## Calculated values of substitution energy and density of states near the Fermi level across nitrogen-doped crystals

The table below lists the calculated substitution energy and density of states near the Fermi level of 9 nitrogen-doped crystals. All values were obtained with LDA in VASP 6.6.1.

| crystal | crystal structure | defect | substitution energy (eV) | DOS within 0.4 eV of the Fermi level (states/eV per atom) |
|---|---|---|---|---|
| HfC | rock salt | N-doped, cell of 32 atoms | -2.8 | 0.1 |
| ZrVC2 | P4/mmm | N-doped, cell of 32 atoms | -2.7 | 0.4 |
| Si3Ge2C | I-4m2 | N-doped, cell of 30 atoms | -2.5 | 0.2 |
| MoSiC2 | P3m1 | N-doped, cell of 32 atoms | -2.2 | 0.4 |
| ScB2 | P6/mmm | N-doped, cell of 24 atoms | -0.2 | 0.3 |
| WMoB4 | R3m | N-doped, cell of 24 atoms | 1.7 | 0.3 |
| CuO | P4_2/mmc | N-doped, cell of 32 atoms | 2.6 | 0.5 |
| VO2 | P4_2/mnm | N-doped, cell of 24 atoms | 3.2 | 0.7 |
| CsAg4Se3 | P4/mmm | N-doped, cell of 32 atoms | 3.5 | 0.4 |

The highest density of states near the Fermi level in the table belongs to N-doped VO2 (0.7 states/eV per atom), and the lowest belongs to N-doped HfC (0.1 states/eV per atom). As a rule, though not without exceptions, a higher substitution energy goes along with a higher density of states near the Fermi level in this set.

An exception is N-doped ScB2: its substitution energy is higher than that of N-doped ZrVC2 (-0.2 eV against -2.7 eV), yet its density of states near the Fermi level is lower (0.3 states/eV per atom against 0.4 states/eV per atom). The 4 crystals that contain carbon have a mean density of states near the Fermi level of 0.3 states/eV per atom, while the others average 0.4 states/eV per atom.

Each defect is taken as neutral, and its energy refers to exchange of atoms with the pure elements.